**Crystals that contain nitrogen: mean nearest-neighbour distance and maximum zone-centre phonon frequency without LO shift**

Given: the mean nearest-neighbour distance and maximum zone-centre phonon frequency without LO shift of 16 crystals that contain nitrogen, as calculated with PBEsol in the unnamed code.

\begin{tabular}{lrr}
\hline
crystal & mean nearest-neighbour distance (Å) & max. phonon at Γ, no LO shift (cm⁻¹) \\
\hline
AlMo4SiN2 (P-6m2) & 2.271 & 615 \\
Hf2TaC2N (P-3m1) & 2.250 & 654 \\
ZrSiN2 (P4/mmm) & 2.223 & 539 \\
Sc3NbN4 (Pm-3m) & 2.210 & 537 \\
ZrHf2TiN4 (I4/mmm) & 2.206 & 551 \\
HfNb3N4 (P-6m2) & 2.196 & 656 \\
NbMoN2 (P6\_3/mmc) & 2.187 & 624 \\
Sc2GaN3 (C2/c) & 2.172 & 647 \\
ZrMo3N4 (C2/m) & 2.094 & 650 \\
Ca2VN3 (C2/c) & 1.986 & 933 \\
Al2Ga2InN5 (Imm2) & 1.946 & 744 \\
Hf2GeN4 (P-3m1) & 1.922 & 951 \\
BeInN (P2\_1/c) & 1.877 & 1035 \\
Ni3N4 (Fd-3m) & 1.840 & 687 \\
Al4GaP7N12 (P3m1) & 1.779 & 1021 \\
CuCSN (R3m) & 1.468 & 2162 \\
\hline
\end{tabular}

Of these, AlMo4SiN2 has the largest mean nearest-neighbour distance (2.271 Å) and CuCSN the smallest mean nearest-neighbour distance (1.468 Å). As a tendency, the maximum zone-centre phonon frequency without LO shift is lower where the mean nearest-neighbour distance is larger. AlMo4SiN2 and Sc3NbN4 go against it. Although the mean nearest-neighbour distance of AlMo4SiN2 (2.271 Å) is larger than that of Sc3NbN4 (2.210 Å), its maximum zone-centre phonon frequency without LO shift (615 cm⁻¹) is higher than the 537 cm⁻¹ of Sc3NbN4.